We calculated the band gap, density and volume per atom of 7 crystals of space group R-3m with PW91, using SIESTA 5.4.2. The results are shown in the table below. With PW91, calculated band gaps are usually somewhat smaller than measured ones.

\begin{tabular}{lrrr}
\hline
crystal & band gap (eV) & density (g/cm³) & volume per atom (Å³) \\
\hline
Mg6ZnS7 & 1.9 & 2.87 & 18.005 \\
Mg6ZnO7 & 3.4 & 3.91 & 9.804 \\
Mg6ZnSe7 & 1.2 & 4.33 & 20.938 \\
As & 0.0 & 5.41 & 22.983 \\
YAlIn2N4 & 1.1 & 6.67 & 12.492 \\
AuPO2 & 0.0 & 7.94 & 13.598 \\
RuSi & 0.0 & 7.95 & 13.488 \\
\hline
\end{tabular}

There is a tendency in the table: where the band gap is larger, the density is usually lower. It is a tendency, not a strict law, so some crystals may not follow it. We can see an exception when we compare Mg6ZnO7 with Mg6ZnS7. Mg6ZnO7 has the larger band gap (3.4 eV against 1.9 eV), and yet its density of 3.91 g/cm³ is higher than the 2.87 g/cm³ of Mg6ZnS7. A simple series shows a clear trend. In Mg6ZnO7 3.4 eV, Mg6ZnS7 1.9 eV, Mg6ZnSe7 1.2 eV, one element is replaced by the next one down its group, and each replacement lowers the band gap.